Volume per atom, elastic constant C12, elastic constant C44 and longitudinal speed of sound of crystals of three elements

For 10 crystals of three elements, the table gives the volume per atom, elastic constant C12, elastic constant C44 and longitudinal speed of sound as calculated with MACE-MPA-0 in MACE.

| crystal | structure | volume per atom (Å³) | C12 (GPa) | C44 (GPa) | longitudinal speed of sound (km/s) |
|---|---|---|---|---|---|
| LiMg2Ga | Heusler | 18.499 | 29 | 36.6 | 4.4 |
| LaAl3Pd2 | P6/mmm | 19.035 | 57 | 54.5 | 5.0 |
| CuRu2Sn | Heusler | 15.005 | 148 | 100.0 | 5.0 |
| AlCoCu2 | R3m | 12.164 | 90 | 50.9 | 5.3 |
| NbRuMo | P3m1 | 15.985 | 280 | 71.8 | 6.0 |
| NbAl5Rh4 | P4/mmm | 14.131 | 133 | 116.6 | 6.4 |
| CrBe2Co | Heusler | 9.455 | 134 | 137.0 | 7.2 |
| ScGaO3 | R3c | 10.955 | 150 | 70.5 | 7.4 |
| LaAlO3 | cubic perovskite | 11.101 | 134 | 143.6 | 7.6 |
| Ti3InN4 | Pm-3m | 10.543 | 152 | 113.2 | 8.2 |

In most cases, a crystal whose volume per atom is larger has a lower longitudinal speed of sound. LaAlO3 and CrBe2Co run against this tendency. LaAlO3 has the larger volume per atom, 11.101 Å³ against 9.455 Å³, but its longitudinal speed of sound, 7.6 km/s, is higher than the 7.2 km/s of CrBe2Co.